Point defects in crystals that contain oxygen: calculated maximum gap near the Fermi level and maximum atomic spin moment

This table gives maximum gap near the Fermi level and maximum atomic spin moment for 12 point defects in crystals that contain oxygen. The values are not measured. They were calculated with PBE+D3(BJ), using VASP 6.6.1. All structures had first been relaxed with PBE. The properties were then calculated with another method.

| crystal | crystal structure | defect | max. gap near the Fermi level (eV) | max. spin moment of an atom (μB) |
|---|---|---|---|---|
| Sn3PbO8 | Cmmm | Sn vacancy (site 2 of 2), cell of 23 atoms | 0.228 | 0.595 |
| GeO2 | P4_2/mnm | F interstitial, cell of 25 atoms | 1.182 | 0.540 |
| Bi4BrCl3O4 | Amm2 | Bi interstitial, cell of 25 atoms | 1.488 | 0.428 |
| GaInO3 | R-3 | In vacancy, cell of 39 atoms | 1.483 | 0.425 |
| SiO2 | P6_322 | As-doped, cell of 36 atoms | 2.279 | 0.389 |
| Mg3Zn2O5 | R-3m | Zn vacancy, cell of 39 atoms | 2.757 | 0.175 |
| Mg2SiO4 | spinel | Ag-doped, cell of 56 atoms | 3.234 | 0.380 |
| Na2HgO2 | I4/mmm | Na-on-Hg antisite, cell of 25 atoms | 1.610 | 0.286 |
| ZnBeO2 | I-42d | Ag-doped, cell of 40 atoms | 1.822 | 0.322 |
| AlInO3 | R32 | 25% Cd | 1.856 | 0.117 |
| BaBe3O4 | P-62c | Be vacancy (4-fold site), cell of 63 atoms | 4.212 | 0.270 |
| AlGaO3 | R3c | Al vacancy, cell of 39 atoms | 3.304 | 0.367 |

The table shows a tendency for the maximum gap near the Fermi level to decrease as the maximum atomic spin moment increases. Some crystals do not fit this tendency. The Al vacancy in AlGaO3 and AlInO3 with 25% Cd do not follow this tendency. The Al vacancy in AlGaO3 has the larger maximum atomic spin moment (0.367 μB against 0.117 μB), but its maximum gap near the Fermi level is larger (3.304 eV against 1.856 eV). Of all crystals in the table, the Sn vacancy in Sn3PbO8 has the largest maximum atomic spin moment and AlInO3 with 25% Cd the smallest.